Volume per atom, band gap and density of crystals that contain aluminium

The following table gives the volume per atom, band gap and density of 12 crystals that contain aluminium. The values are results of rev-vdW-DF2 calculations carried out in CP2K. The column of mean atomic mass derives from the formula alone, not from the calculations.

```
crystal       structure  volume per atom (Å³)  band gap (eV)  mean atomic mass (u)  density (g/cm³)
Zn2AlAgTe4        I-42m                 30.47           0.85                  97.0              5.3
AlIn3As2P2           Pm                 26.37           0.33                  72.9              4.6
Ti3Al2W3C4        P-3m1                 12.29           0.00                  66.4              9.0
Al2In2SbP3         Amm2                 25.68           0.42                  62.3              4.0
AlGa2InAs2P2         Pm                 23.54           0.44                  61.6              4.3
AlGa3As2P2           Pm                 22.21           0.82                  56.0              4.2
Al3SbAsP           P3m1                 24.55           0.60                  51.4              3.5
Al4As3P           P-43m                 22.76           1.42                  45.5              3.3
MgAl               R-3m                 20.01           0.00                  25.6              2.1
AlBPN             P-6m2                 14.89           0.40                  20.7              2.3
AlN               P-6m2                 12.25           1.83                  20.5              2.8
Al5BN6            P-62m                 12.13           2.20                  19.1              2.6
```

Sorting the table by mean atomic mass shows the volume per atom increasing for the most part. Ti3Al2W3C4 and Al3SbAsP do not fit the pattern. With 66.4 u, Ti3Al2W3C4 has a higher mean atomic mass than Al3SbAsP with 51.4 u, yet the volume per atom of Ti3Al2W3C4 (12.29 Å³) is smaller than that of Al3SbAsP (24.55 Å³). The 3 crystals that contain nitrogen have a mean volume per atom of 13.09 Å³, the remainder one of 23.10 Å³.